For 6 crystals of two elements we computed the elastic constant C44, density, mean nearest-neighbour distance and bulk modulus at the PBEsol level in the unnamed plane-wave code. The results are given in the following table.

\begin{tabular}{lrrrr}
\hline
crystal & C44 (GPa) & density (g/cm³) & mean nearest-neighbour distance (Å) & bulk modulus (GPa) \\
\hline
ThBi2 (P4/nmm) & 21 & 11.62 & 3.2403 & 71.93 \\
TiPt3 (Cu3Au type) & 156 & 17.73 & 2.7574 & 266.73 \\
IrBi3 (Im-3) & 35 & 12.04 & 2.7117 & 86.49 \\
CoSn (P6/mmm) & 78 & 9.00 & 2.5786 & 146.29 \\
V3Si (Pm-3n) & 56 & 5.98 & 2.3935 & 208.05 \\
Cr3B2 (P4/mbm) & 238 & 6.78 & 2.0353 & 321.40 \\
\hline
\end{tabular}

Crystals with a higher density tend to have a larger mean nearest-neighbour distance as well, though not in every case. For TiPt3 against ThBi2 it works the other way: the higher density belongs to TiPt3 (17.73 g/cm³ against 11.62 g/cm³), but the mean nearest-neighbour distance of TiPt3 is smaller (2.7574 Å against 3.2403 Å). The largest mean nearest-neighbour distance in the table belongs to ThBi2 (3.2403 Å), and the smallest to Cr3B2 (2.0353 Å).